This entry records maximum atomic spin moment, distance to the site's neighbours and maximum gap near the Fermi level of 14 point defects in crystals that contain sodium. The values were calculated with PBEsol, using VASP.

| crystal | crystal structure | defect | max. spin moment of an atom (μB) | mean distance to neighbours (Å) | max. gap near the Fermi level (eV) |
|---|---|---|---|---|---|
| NaLiNb2O6 | R3 | Sn-doped, cell of 40 atoms | 0.16 | 2.030 | 3.691 |
| NaAlI4 | Pnma | Mg-doped, cell of 24 atoms | 0.18 | 3.275 | 2.325 |
| NaInF4 | R-3m | Ca-doped, cell of 24 atoms | 0.19 | 2.321 | 4.351 |
| NaLi2H3 | P-3m1 | Ca-doped, cell of 54 atoms | 0.20 | 2.269 | 3.294 |
| NaNO3 | R-3c | 4.17% Cl | 0.29 | 2.251 | 1.232 |
| Na3BiO4 | P2/c | Sn-doped, cell of 32 atoms | 0.31 | 2.105 | 1.635 |
| Na2GeO3 | Cmc2_1 | Ga-doped, cell of 36 atoms | 0.31 | 1.846 | 2.931 |
| NaI | rock salt | 6.25% Te | 0.37 | 3.197 | 2.939 |
| Na3LiS4 | P3m1 | 4.17% N | 0.40 | 1.684 | 0.469 |
| Na3In2CoO6 | C2/m | 5.56% N | 0.44 | 1.834 | 0.680 |
| NaInSe2 | R-3m | 14.3% Ti | 0.58 | 2.621 | 0.830 |
| Na3AuS2 | R-3c | Ni-doped, cell of 24 atoms | 0.72 | 2.089 | 1.604 |
| NaCoF4 | Cmmm | 6.25% O | 3.08 | 1.617 | 0.525 |
| Na4FeO4 | P-1 | 6.25% Mg | 3.75 | 2.100 | 0.352 |

Of the crystals listed, Na4FeO4 with 6.25% Mg had the largest maximum atomic spin moment, 3.75 μB, and Sn-doped NaLiNb2O6 the smallest maximum atomic spin moment, 0.16 μB. A tendency showed between maximum atomic spin moment and maximum gap near the Fermi level: as one rose, the other mostly fell. NaI with 6.25% Te and NaNO3 with 4.17% Cl did not fit the tendency. NaI with 6.25% Te had the larger maximum atomic spin moment, 0.37 μB against 0.29 μB, and still the larger maximum gap near the Fermi level, 2.939 eV against 1.232 eV. Another exception was found for Ni-doped Na3AuS2 and Na3LiS4 with 4.17% N. The maximum atomic spin moment of Ni-doped Na3AuS2 was larger (0.72 μB against 0.40 μB for Na3LiS4 with 4.17% N), but its maximum gap near the Fermi level of 1.604 eV was larger than the 0.469 eV of Na3LiS4 with 4.17% N.